### Calculated density of states near the Fermi level, net spin moment per atom and degree of spin polarisation near the Fermi level for crystals that contain nickel

For 11 crystals that contain nickel, density of states near the Fermi level, net spin moment per atom and degree of spin polarisation near the Fermi level were calculated with PBE in VASP. The table sums up what came out.

| crystal | DOS within 0.2 eV of the Fermi level (states/eV per atom) | net moment per atom (μB) | degree of spin polarisation (%) |
|---|---|---|---|
| MnAl2Ni (P4/mmm) | 0.457 | 0.54 | 22 |
| Fe2NiO3 (I4/mmm) | 0.798 | 1.40 | 45 |
| Fe2Ni3Pt3 (P-4m2) | 0.860 | 1.18 | 59 |
| FeNi (WC type) | 0.879 | 1.61 | 59 |
| Fe2Ni3 (C2/m) | 0.995 | 1.41 | 67 |
| CoNi2Cu4 (Imm2) | 1.047 | 0.32 | 59 |
| Fe4Co3Ni (Im-3m) | 1.067 | 2.10 | 72 |
| MnNi4PdPt2 (Pmm2) | 1.331 | 0.87 | 38 |
| Fe5Ni3 (Im-3m) | 1.460 | 1.94 | 77 |
| Co3Ni2Cu3 (P-6m2) | 1.642 | 0.80 | 80 |
| Ni3Pd2 (R-3m) | 1.663 | 0.53 | 77 |

Sorting by density of states near the Fermi level mostly sorts by degree of spin polarisation near the Fermi level as well: crystals with a higher density of states near the Fermi level generally show a higher degree of spin polarisation near the Fermi level. The trend breaks for MnNi4PdPt2 and Fe2Ni3Pt3. With 1.331 states/eV per atom against 0.860 states/eV per atom, the density of states near the Fermi level of MnNi4PdPt2 is higher, while its degree of spin polarisation near the Fermi level of 38 % is lower than the 59 % of Fe2Ni3Pt3. For density of states near the Fermi level, the range runs from 0.457 states/eV per atom for MnAl2Ni up to 1.663 states/eV per atom for Ni3Pd2.